# Computed elastic constant C33, lattice parameter a, elastic constant C12 and Young's modulus of crystals of space group P-4m2 that contain tellurium

Below are the elastic constant C33, lattice parameter a, elastic constant C12 and Young's modulus of 11 crystals of space group P-4m2 that contain tellurium, all calculated with r2SCAN using VASP.

| crystal | C33 (GPa) | a (Å) | C12 (GPa) | Young's modulus (GPa) |
|---|---|---|---|---|
| HgCdTe2 | 51.1 | 4.6496 | 22.9 | 37.6 |
| Hg4Te3Se | 51.4 | 4.5993 | 25.2 | 35.3 |
| Cd4Te3Se | 52.5 | 4.5797 | 25.5 | 38.8 |
| TlCuTe2 | 55.2 | 4.4751 | 27.5 | 44.3 |
| In3AgSb2Te2 | 57.0 | 4.6082 | 24.0 | 46.7 |
| In3AuSb2Te2 | 61.3 | 4.6082 | 23.3 | 48.9 |
| GaAgTe2 | 65.4 | 4.3324 | 24.9 | 45.4 |
| In3AgP2Te2 | 72.7 | 4.3230 | 26.4 | 55.5 |
| In3AuP2Te2 | 78.0 | 4.3342 | 32.5 | 58.7 |
| In3CuP2Te2 | 81.8 | 4.2848 | 26.0 | 70.9 |
| Al3CuAs2Te2 | 96.1 | 4.1202 | 28.0 | 86.3 |

The largest lattice parameter a in the table belongs to HgCdTe2 (4.6496 Å), the smallest to Al3CuAs2Te2 (4.1202 Å). Where the elastic constant C33 is higher, the lattice parameter a is mostly smaller.

In3AuSb2Te2 does not follow this: its elastic constant C33 is higher than that of Cd4Te3Se (61.3 GPa against 52.5 GPa), yet its lattice parameter a is larger (4.6082 Å against 4.5797 Å). Along In3CuP2Te2 4.2848 Å, In3AgP2Te2 4.3230 Å, In3AuP2Te2 4.3342 Å, where one element moves down its group, the lattice parameter a rises step by step.